### Density and heat capacity at 300 K, computed for crystals that contain chromium

The table lists density and heat capacity at 300 K for 13 crystals that contain chromium. All values were calculated at the PET-OMAD-S level with UPET 0.3.1.

```
crystal            density (g/cm³)  isobaric heat capacity at 300 K (J/(K·mol of atoms))
CrSi2 (P6_222)               5.163                                                 20.64
Cr3W (Fm-3m)                11.400                                                 22.76
VCr3 (Fm-3m)                 7.489                                                 22.43
Cr3Si (Pm-3n)                6.866                                                 21.30
CaCrO4 (I4_1/amd)            3.205                                                 18.58
CrMo (CsCl type)             9.246                                                 22.91
CrW (CsCl type)             14.557                                                 23.08
VCr (CsCl type)              7.192                                                 22.78
CrB (I4_1/amd)               6.414                                                 17.05
Cr3Mo (Fm-3m)                8.546                                                 22.69
CrW3 (Fm-3m)                17.038                                                 23.68
Cr3Sn (Pm-3n)                8.624                                                 22.93
CrSi2 (P6_422)               5.163                                                 20.65
```

Crystals with a higher density tend to have a higher heat capacity at 300 K. One exception: density is 11.400 g/cm³ for Cr3W and 8.624 g/cm³ for Cr3Sn, while heat capacity at 300 K is 22.76 J/(K·mol of atoms) for Cr3W and 22.93 J/(K·mol of atoms) for Cr3Sn, so the heat capacity at 300 K of Cr3W is lower despite its higher density. Crystals that contain tungsten (3 entries) have a mean density of 14.332 g/cm³, the others one of 6.791 g/cm³. The highest density in the table is that of CrW3 (17.038 g/cm³), the lowest that of CaCrO4 (3.205 g/cm³).